Computed formation energy and elastic constant C12 for crystals of three elements

Here are the formation energy and elastic constant C12 of 13 crystals of three elements, as obtained from PET-OMat-S calculations with UPET 0.3.1.

| crystal | structure | formation energy (eV/atom) | C12 (GPa) |
|---|---|---|---|
| CuSbS2 | P3m1 | -0.0306 | 38 |
| Fe3Ni2Pt | P4/mmm | -0.0886 | 40 |
| TmCo3Ag2 | P6/mmm | 0.0834 | 92 |
| TaVC2 | P4/mmm | -0.5166 | 209 |
| MnFe3Co10 | P3m1 | 0.0415 | 77 |
| TaAg4W3 | Im-3m | 1.0276 | 241 |
| CdSnS2 | R-3m | -0.4544 | 47 |
| Fe3NiP | Pm-3m | 0.4623 | 9 |
| Mn3CoTe4 | P-3m1 | -0.1110 | 30 |
| Ti4Ni3P8 | P-4m2 | -0.8057 | 92 |
| Al5As2P3 | R3m | -0.5619 | 47 |
| ZnFeCo2 | P4/mmm | -0.0517 | 147 |
| TiMn2Ga5 | I4/mmm | -0.2476 | 76 |

Of all entries, TaAg4W3 has the highest elastic constant C12 (241 GPa), while the elastic constant C12 of Fe3NiP is lowest (9 GPa). Sorting by formation energy does not put the elastic constant C12 in any recognizable order.